**Formation energy and effective hole mass of crystals that contain potassium, calculated values**

The table lists the formation energy and effective hole mass of 13 crystals that contain potassium, calculated with r2SCAN in VASP. Unlike the other columns, the mean atomic mass is determined by the formula alone.

```
crystal,structure,mean atomic mass (u),formation energy (eV/atom),hole mass (mₑ)
KTl2Bi3S6,C2/m,105.6,-0.642,0.5
KSnSb,P6_3mc,93.2,-0.429,0.3
KNaAlGaTe4,I222,83.6,-0.828,0.6
KZn4As3,P4/mmm,65.7,-0.385,0.5
K3LiBr4,Pm-3m,55.5,-1.939,1.3
KHf2AlO6,Amm2,51.9,-3.149,1.9
K4NbVAg2S8,F222,48.3,-1.158,1.5
K3SbCl6,Fm-3m,45.2,-1.676,1.5
RbKSn8P6O24,R3,41.1,-2.126,2.2
K3PCl6,Fm-3m,36.1,-1.507,1.5
KScTi2O6,P4/mmm,27.6,-3.116,1.4
KPO3,R3m,23.6,-2.216,3.0
KMgScH6,P-6m2,12.7,-0.210,0.7
```

Effective hole mass and formation energy broadly run against each other in this set, with a larger effective hole mass usually matched by a lower formation energy. The tendency does not hold for K4NbVAg2S8 compared with K3LiBr4. Although the effective hole mass of K4NbVAg2S8 is larger, 1.5 mₑ as opposed to 1.3 mₑ, its formation energy of -1.158 eV/atom is higher than the -1.939 eV/atom of K3LiBr4. Of all entries, the formation energy is highest for KMgScH6, at -0.210 eV/atom, and lowest for KHf2AlO6, at -3.149 eV/atom. For the 4 crystals that contain oxygen, the formation energy averages -2.652 eV/atom. The remaining crystals average -0.975 eV/atom.

These results do not indicate whether each crystal can actually be prepared. Some of the crystals exist only in calculations.